Films with (100) faces: work function, mean nearest-neighbour distance, density of states near the Fermi level and surface energy

Here we compare 13 films with (100) faces. For each one the table gives the work function, mean nearest-neighbour distance, density of states near the Fermi level and surface energy. The values come from r2SCAN calculations in the unnamed plane-wave code.

```
crystal         crystal structure    film  work function (eV)  mean nearest-neighbour distance (Å)  DOS within 0.2 eV of the Fermi level (states/eV per atom)  surface energy (J/m²)
NbW2Mo3(100)                 C2/m   4.7 Å               3.995                                 2.60                                                       1.18                   4.08
Ta2VC3(100)                  Immm   9.2 Å               4.014                                 2.08                                                       0.40                   3.34
Ni2B(100)                  I4/mcm   9.8 Å               4.386                                 2.03                                                       0.68                   2.97
RuB2(100)                    Pmmn   8.5 Å               5.052                                 1.88                                                       0.27                   2.69
HfCoNiSi2(100)              I-4m2   7.5 Å               4.497                                 2.30                                                       0.66                   2.59
ZrAl3(100)                 I4/mmm  10.0 Å               4.340                                 2.82                                                       0.37                   1.81
Al4CuRu(100)                 I422   8.9 Å               4.386                                 2.51                                                       0.50                   1.77
Ti2BC(100)                 P2_1/m  13.1 Å               3.122                                 2.01                                                       0.28                   1.72
Zr2Sb(100)                 I4/mmm  10.2 Å               3.560                                 2.92                                                       0.95                   1.58
ThCoSi3(100)                 I4mm   8.3 Å               3.850                                 2.40                                                       0.35                   1.39
LaScTe(100)                P4/nmm   8.9 Å               3.096                                 3.13                                                       0.92                   0.87
BaAg2Ge2(100)              I4/mmm   4.6 Å               3.342                                 2.70                                                       0.67                   0.82
BaCa5(100)                   C2/m   9.8 Å               2.830                                 3.90                                                       1.54                   0.46
```

The mean nearest-neighbour distance of BaCa5(100) is 3.90 Å. This is the largest value here. The smallest value belongs to RuB2(100), at 1.88 Å. The density of states near the Fermi level and the mean nearest-neighbour distance tend to rise together. A higher density of states near the Fermi level usually goes with a larger mean nearest-neighbour distance. An exception is Ni2B(100) against ZrAl3(100): Ni2B(100) has the higher density of states near the Fermi level of the two (0.68 states/eV per atom against 0.37 states/eV per atom), yet its mean nearest-neighbour distance of 2.03 Å is smaller than that of ZrAl3(100) (2.82 Å).